## Calculated defect formation energy and maximum gap near the Fermi level of point defects in crystals that contain germanium

For 11 point defects in crystals that contain germanium, we calculated the defect formation energy and maximum gap near the Fermi level with PBEsol, using VASP 6.6.1. The results are collected in the table below.

| crystal | crystal structure | defect | defect formation energy (eV) | max. gap near the Fermi level (eV) |
|---|---|---|---|---|
| Si3Ge7 | R3m | Li interstitial, cell of 31 atoms | 0.17 | 0.4 |
| SiGe5 | C222_1 | Ge-on-Si antisite, cell of 24 atoms | 0.05 | 0.2 |
| GeSeS | I2_12_12_1 | Se-on-S antisite, cell of 36 atoms | 0.18 | 1.5 |
| Si7Ge | P-43m | Li interstitial, cell of 33 atoms | 0.12 | 0.3 |
| SiGe3 | P3m1 | Si-on-Ge antisite (site 6 of 6), cell of 32 atoms | 0.06 | 0.2 |
| Si4Ge5Sn | I-4 | H interstitial, cell of 41 atoms | 1.23 | 0.5 |
| GeSb2Te4 | – | Te-on-Ge antisite, sheet, cell of 28 atoms | 0.66 | 0.3 |
| SiGe2 | Imma | Si-on-Ge antisite (next to 2 Ge and 2 Si), cell of 30 atoms | −0.01 | 0.4 |
| Mg4SiGeO8 | P3m1 | Mg vacancy (site 2 of 2), cell of 27 atoms | 10.36 | 3.6 |
| Si5GeN8 | Pm | Si vacancy (site 5 of 5), cell of 27 atoms | 11.81 | 3.6 |
| Si2Ge3SnN8 | R3m | N vacancy (next to 3 Ge and 1 Sn), cell of 27 atoms | 1.77 | 1.4 |

- The maximum gap near the Fermi level and the defect formation energy broadly follow each other in this table: where one is larger, the other is mostly higher.
- An example that does not fit is the Li interstitial in Si3Ge7, whose maximum gap near the Fermi level (0.4 eV) is larger than that of the Te-on-Ge antisite in GeSb2Te4 (0.3 eV), although its defect formation energy (0.17 eV) is lower than that of the Te-on-Ge antisite in GeSb2Te4 (0.66 eV).
- The tendency also fails for the Se-on-S antisite in GeSeS and the H interstitial in Si4Ge5Sn. Although the maximum gap near the Fermi level of the Se-on-S antisite in GeSeS (1.5 eV) is larger than that of the H interstitial in Si4Ge5Sn (0.5 eV), the defect formation energy of the Se-on-S antisite in GeSeS (0.18 eV) is lower than that of the H interstitial in Si4Ge5Sn (1.23 eV).

Keep in mind that these are neutral defects, and that their energies assume atoms are exchanged with the pure elements.